Calculations with LDA in VASP 6.6.1 gave the change in volume per atom and distance to the site's neighbours listed here for 11 point defects in crystals that contain oxygen.

| crystal | crystal structure | defect | change in volume (%) | mean distance to neighbours (Å) |
|---|---|---|---|---|
| Al2GaInO6 | P-3m1 | 16.7% Cl | 17.054 | 2.6364 |
| AlCuO2 | P6_3/mmc | 12.5% Pb | 8.262 | 2.1976 |
| LaYTa2O8 | P2 | Sn-doped, cell of 24 atoms | 0.563 | 2.0894 |
| HfTiO4 | P-42_1m | Zr-doped, cell of 24 atoms | 2.734 | 2.0686 |
| ZrSO | P2_13 | 25% N | 0.243 | 2.0625 |
| SnO2 | P4_2/mnm | Ta-doped, cell of 24 atoms | 0.913 | 2.0021 |
| SrZrO3 | cubic perovskite | Ta-doped, cell of 40 atoms | -1.002 | 1.9885 |
| Sr2CuO4 | I4/mmm | Zn-doped, cell of 35 atoms | 0.858 | 1.9595 |
| Li2TaNbO6 | R3 | W-doped, cell of 40 atoms | -0.076 | 1.9319 |
| PbO2 | Pa-3 | 25% Ge | -8.965 | 1.9211 |
| CuO | P4_2/mmc | 12.5% N | -0.684 | 1.8798 |

The largest change in volume per atom in the table belongs to Al2GaInO6 with 16.7% Cl, at 17.054 %, and the smallest to PbO2 with 25% Ge, at -8.965 %. The change in volume per atom and the distance to the site's neighbours tend to rise together: a larger change in volume per atom usually goes with a larger distance to the site's neighbours.

The tendency does not hold for Ta-doped SnO2 and Sn-doped LaYTa2O8. Although the change in volume per atom of Ta-doped SnO2, 0.913 %, is larger than that of Sn-doped LaYTa2O8, 0.563 %, its distance to the site's neighbours of 2.0021 Å is smaller than the 2.0894 Å of Sn-doped LaYTa2O8. Zn-doped Sr2CuO4 and ZrSO with 25% N also break the tendency: Zn-doped Sr2CuO4 has the larger change in volume per atom (0.858 % against 0.243 %), yet its distance to the site's neighbours is smaller (1.9595 Å against 2.0625 Å).